**Crystals of four elements compared by volume per atom, density and formation energy**

Using Quantum ESPRESSO, the volume per atom, density and formation energy of 10 crystals of four elements were calculated with PBEsol. The results are set out in the table below.

```
crystal             volume per atom (Å³)  density (g/cm³)  formation energy (eV/atom)
AlInAsP3 (P3m1)                    22.41             3.82                      -0.097
AlInCu2Te4 (I-4)                   28.24             5.73                      -0.238
Mg2SiGeSe6 (R3)                    21.67             4.77                      -0.576
NbV2CN2 (Amm2)                      9.77             6.65                      -0.831
ZrHf2C2N (P-3m1)                   12.15            11.07                      -1.358
ZrHf2WN4 (P2/m)                    11.07            12.90                      -1.499
ZrTiTaN3 (P-3m1)                   10.50             9.54                      -1.671
Sr2CdFeO4 (I4/mmm)                 14.12             5.99                      -1.946
Ti2SnPb3O9 (Cmmm)                  12.56             8.64                      -2.070
La2MnSnO6 (C2/m)                   13.28             6.85                      -2.563
```

By and large, the density falls as the volume per atom rises in this table, so that a larger volume per atom usually means a lower density. An exception is ZrHf2C2N: its volume per atom is larger than that of NbV2CN2 (12.15 Å³ against 9.77 Å³), yet its density is higher (11.07 g/cm³ against 6.65 g/cm³). ZrHf2C2N is the denser of the two even though its volume per atom is larger. This is because its atoms are heavier on average, 81.0 u against 39.1 u for NbV2CN2, and density is the mean atomic mass divided by the volume per atom.